**Mean nearest-neighbour distances of crystals that contain aluminium: calculated values**

Calculations were carried out with SIESTA 5.4.2 at the vdW-DF-cx level for 7 crystals that contain aluminium. The mean nearest-neighbour distances obtained are listed below. The column for the mean atomic mass is given by the formula and does not depend on the calculations.

<table>
<tr><th>crystal</th><th>structure</th><th>mean nearest-neighbour distance (Å)</th><th>mean atomic mass (u)</th></tr>
<tr><td>AlBN2</td><td>P-6m2</td><td>1.6650</td><td>16.5</td></tr>
<tr><td>Sc5Al2P7</td><td>C2/m</td><td>2.5694</td><td>35.4</td></tr>
<tr><td>Al4SnC2</td><td>R3m</td><td>2.1667</td><td>35.8</td></tr>
<tr><td>Al2GaInN4</td><td>P-42m</td><td>1.9553</td><td>36.8</td></tr>
<tr><td>AlIn2As3</td><td>P-3m1</td><td>2.7637</td><td>80.2</td></tr>
<tr><td>HfAl2Ru</td><td>F-43m</td><td>2.7326</td><td>83.4</td></tr>
<tr><td>AlIn2Sb3</td><td>C222_1</td><td>2.7435</td><td>103.7</td></tr>
</table>

Among the crystals listed, the mean nearest-neighbour distance is largest for AlIn2As3, at 2.7637 Å, and smallest for AlBN2, at 1.6650 Å. Crystals with a larger mean nearest-neighbour distance tend to have a higher mean atomic mass as well. Sc5Al2P7 goes against this: its mean nearest-neighbour distance is larger than that of Al2GaInN4 (2.5694 Å against 1.9553 Å), yet its mean atomic mass is lower (35.4 u against 36.8 u).